Using HSE06 in VASP 6.6.1, we calculated the band gaps of 12 crystals that contain caesium, and the results are listed below. Before these calculations, the crystal structures were relaxed with PBEsol. The mean atomic mass is not a calculated result. It follows directly from the formula.

| crystal | structure | band gap (eV) | mean atomic mass (u) |
|---|---|---|---|
| CsCl | rock salt | 6.31 | 84.2 |
| CsI | rock salt | 5.02 | 129.9 |
| Cs2ScAuCl6 | P-3m1 | 3.62 | 72.0 |
| Cs2KCrF6 | Fm-3m | 5.96 | 47.1 |
| Cs2AlAgF6 | Fm-3m | 5.65 | 51.5 |
| Cs2NaScF6 | Fm-3m | 9.48 | 44.8 |
| Cs2SnPbBr6 | P4/mmm | 1.32 | 107.1 |
| Cs2HgTe2 | Pbam | 2.62 | 144.3 |
| Cs2ZrF6 | P-3m1 | 9.28 | 52.3 |
| Cs2PtI6 | Fm-3m | 1.19 | 135.8 |
| Cs4Au6S5 | P31m | 3.20 | 124.9 |
| Cs2PtC2 | P-3m1 | 1.85 | 97.0 |

Of all entries, Cs2NaScF6 has the largest band gap at 9.48 eV, and Cs2PtI6 has the smallest band gap at 1.19 eV. There is a general tendency for the mean atomic mass to be lower in crystals whose band gap is larger. Exceptions exist. Take CsI: its band gap, 5.02 eV, is larger than that of Cs2PtC2, 1.85 eV. Yet its mean atomic mass, 129.9 u, is higher than that of Cs2PtC2, 97.0 u. A further exception is CsCl compared with Cs2AlAgF6. Its band gap is larger, 6.31 eV against 5.65 eV, but its mean atomic mass of 84.2 u is higher than the 51.5 u of Cs2AlAgF6. Of the crystals listed, 4 contain fluorine. Their mean band gap is 7.59 eV, while the others have a mean of 3.14 eV.